### Crystals that contain carbon compared by effective hole mass, mean nearest-neighbour distance, effective electron mass and density

Each row gives one of 7 crystals that contain carbon. The columns hold the effective hole mass, mean nearest-neighbour distance, effective electron mass and density, as calculated with optB88-vdW in CP2K 2026.2.

```
crystal     structure  hole mass (mₑ)  mean nearest-neighbour distance (Å)  electron mass (mₑ)  density (g/cm³)
CO2              C2/c            1.96                                1.390               2.326             3.11
HfSiC2           P3m1            0.88                                1.985               0.367             7.30
SrCN2            R-3m            0.87                                1.593               0.591             3.05
CaCN2            R-3m            0.83                                1.547               0.607             2.28
Si3Sn2C5         P3m1            0.55                                1.960               0.386             4.93
SiC       zinc blende            0.50                                1.895               0.295             3.18
SnC       zinc blende            0.21                                2.219               0.098             6.46
```

The highest density here is 7.30 g/cm³, for HfSiC2. The lowest is 2.28 g/cm³, for CaCN2. Where the density is higher, the mean nearest-neighbour distance is mostly larger too. Compare CO2 with SrCN2. The density of CO2 is higher, at 3.11 g/cm³ versus 3.05 g/cm³. Its mean nearest-neighbour distance, at 1.390 Å versus 1.593 Å, is smaller all the same.